# Computed values for crystals of space group P3m1 that contain nitrogen: lattice parameter a and density of states near the Fermi level

For 6 crystals of space group P3m1 that contain nitrogen I ran OFR2 calculations in VASP. The table shows the resulting lattice parameter a and density of states near the Fermi level. The average atomic mass is fixed by the formula, so it doesn't depend on the calculations.

```
crystal     a (Å)  mean atomic mass (u)  DOS within 0.2 eV of the Fermi level (states/eV per atom)
Ti3VAl2N2   2.936                  34.6                                                        0.5
Ti3TaAl2N2  2.973                  50.8                                                        0.4
ZrNb2WN4    2.973                  64.6                                                        0.4
ZrHfNb2N4   3.053                  63.9                                                        0.3
ZrNb2VN4    2.964                  48.0                                                        0.3
ZrTaNb2N4   3.002                  64.3                                                        0.2
```

I get the largest lattice parameter a for ZrHfNb2N4, 3.053 Å, and the smallest lattice parameter a for Ti3VAl2N2, 2.936 Å. As a rough trend, the entries with a higher mean atomic mass also have a larger lattice parameter a. I'd point to ZrNb2WN4 and ZrHfNb2N4 as one exception. The mean atomic mass is 64.6 u for ZrNb2WN4 and 63.9 u for ZrHfNb2N4, while the lattice parameter a is 2.973 Å for ZrNb2WN4 and 3.053 Å for ZrHfNb2N4, so the lattice parameter a of ZrNb2WN4 is smaller despite its higher mean atomic mass.